**Calculated maximum shift of a host atom and defect formation energy for lithium interstitials in crystals that contain sulfur**

We consider 11 lithium interstitials in crystals that contain sulfur. Their maximum shift of a host atom and defect formation energy were calculated with UPET 0.3.1 at the PET-OMat-S+D3(BJ) level and are listed below.

```
crystal	crystal structure	defect	max. shift of a host atom (Å)	defect formation energy (eV)
BiSb3Te3S3	Cm	Li interstitial, cell of 31 atoms	0.33	-1.2
GaInS3	R32	Li interstitial, cell of 31 atoms	0.32	-1.7
Mg3CdS4	Pm-3m	Li interstitial, cell of 33 atoms	0.28	0.3
Zr2Hf2SnS10	P-3m1	Li interstitial, cell of 46 atoms	0.26	-1.9
BiSbS3	P2_1/m	Li interstitial, cell of 31 atoms	0.24	-1.5
SnS2	CdI2 type	Li interstitial, −1.2% biaxial strain in the (0001) plane, cell of 28 atoms	0.23	-1.9
Cd6SeS5	Cm	Li interstitial, cell of 25 atoms	0.21	-0.5
ZrHfSeS3	P3m1	Li interstitial, cell of 25 atoms	0.20	-2.0
ZnS	I-4m2	Li interstitial, −1.5% biaxial strain in the (001) plane, cell of 33 atoms	0.09	-0.4
WMoS4	P-6m2	Li interstitial, cell of 25 atoms	0.06	-1.3
NbS2Cl2	C2/m	Li interstitial, cell of 31 atoms	0.06	-1.6
```

For this set, the defect formation energy and the maximum shift of a host atom appear to be unrelated.